For 8 crystals with the hcp structure, the table gives the electron–phonon coupling constant and c-axis phonon-limited resistivity at 300 K calculated with PBEsol in ABINIT.

| crystal | electron–phonon coupling λ | c-axis phonon-limited resistivity at 300 K (μΩ cm) |
|---|---|---|
| Ag | 0.154 | 2 |
| Os | 0.401 | 5 |
| Hf | 0.422 | 28 |
| Al | 0.464 | 2 |
| Rh | 0.471 | 6 |
| Lu | 0.554 | 23 |
| Re | 0.662 | 9 |
| Zr | 0.718 | 44 |

Electron–phonon coupling constant and c-axis phonon-limited resistivity at 300 K tend to rise together here: a higher c-axis phonon-limited resistivity at 300 K mostly comes with a larger electron–phonon coupling constant. One exception is Hf: its c-axis phonon-limited resistivity at 300 K is higher than that of Rh (28 μΩ cm against 6 μΩ cm), yet its electron–phonon coupling constant is smaller (0.422 against 0.471).